13 point defects in crystals that contain oxygen. Columns: distance to the site's neighbours and gap between filled and empty levels. Values calculated with HSE06, run in the unnamed code.

```
crystal  crystal structure                      defect  mean distance to neighbours (Å)  gap between filled and empty levels (eV)
AlBiO3                 R3c  Ge-doped, cell of 40 atoms                           1.8989                                       0.0
Pb3O4                 Pbam  Al-doped, cell of 28 atoms                           1.9934                                       0.0
InO                 I4/mmm                      25% Pb                           2.2996                                       0.0
PbTiO3                P4mm  Au-doped, cell of 40 atoms                           2.0522                                       1.3
SiO2                 I-42d                    12.5% Bi                           2.0654                                       1.6
InAgO2                R-3m  Al-doped, cell of 28 atoms                           1.9602                                       1.8
Y2Si2O7             P2_1/m   H-doped, cell of 44 atoms                           1.7457                                       2.1
Ta2O5                 Pmmn                    12.5% Cr                           1.8778                                       2.3
LaVO4               P2_1/c  Sn-doped, cell of 24 atoms                           1.9717                                       2.5
CaMoO4              I4_1/a   S-doped, cell of 24 atoms                           2.1704                                       3.5
LiO               P6_3/mmc  Na-doped, cell of 72 atoms                           2.2479                                       4.6
ZnSiO3                 R-3                      25% Sn                           2.0135                                       5.0
Zr3TiO8              P-43m  Hf-doped, cell of 48 atoms                           1.9941                                       5.3
```

Range of distance to the site's neighbours: from 1.7457 Å for H-doped Y2Si2O7 to 2.2996 Å for InO with 25% Pb. In this set, distance to the site's neighbours does not follow gap between filled and empty levels in any clear way.